# Maximum shift of a host atom, maximum gap near the Fermi level and outward shift of the neighbours of point defects in crystals that contain selenium

The maximum shift of a host atom, maximum gap near the Fermi level and outward shift of the neighbours given below were computed for 9 point defects in crystals that contain selenium at the r2SCAN level, with VASP used for all runs.

```
crystal,crystal structure,defect,max. shift of a host atom (Å),max. gap near the Fermi level (eV),mean outward shift of neighbours (Å)
RuSe2,Pa-3,"Ru-on-Se antisite, cell of 24 atoms",0.06,0.3,0.0
Cd8SeS7,Cmmm,"S vacancy (site 2 of 3), cell of 31 atoms",0.14,0.2,0.1
Ge2SnTe2Se,P3m1,"Ge-on-Se antisite, cell of 24 atoms",0.14,0.3,-0.1
MgSn2Pb3Se6,P3m1,"Sn vacancy (site 1 of 2), cell of 35 atoms",0.14,0.4,0.1
Cd4TeSeS2,Amm2,"S-on-Te antisite, cell of 32 atoms",0.21,0.8,-0.2
Mg2SeS,R3m,"Mg vacancy (next to 1 S and 3 Se), cell of 31 atoms",0.27,2.4,0.2
Zn5Te4Se,Cm,"Zn-on-Te antisite (site 4 of 4), cell of 30 atoms",0.89,0.7,-0.2
Al2Se3,Cc,"Al vacancy (site 2 of 2), cell of 29 atoms",1.27,1.2,-0.2
MgHgTeSe,R3m,"Mg-on-Te antisite, cell of 28 atoms",1.72,1.0,-0.2
```

Maximum gap near the Fermi level and maximum shift of a host atom follow each other loosely: the crystals with a larger maximum gap near the Fermi level are mostly those with a larger maximum shift of a host atom. Exceptions exist, such as the Mg vacancy in Mg2SeS compared with the Mg-on-Te antisite in MgHgTeSe. The maximum gap near the Fermi level of the Mg vacancy in Mg2SeS (2.4 eV) is larger than that of the Mg-on-Te antisite in MgHgTeSe (1.0 eV), but its maximum shift of a host atom (0.27 Å) is smaller than 1.72 Å. In terms of maximum gap near the Fermi level, the Mg vacancy in Mg2SeS comes out on top with 2.4 eV, and the S vacancy in Cd8SeS7 at the bottom with 0.2 eV.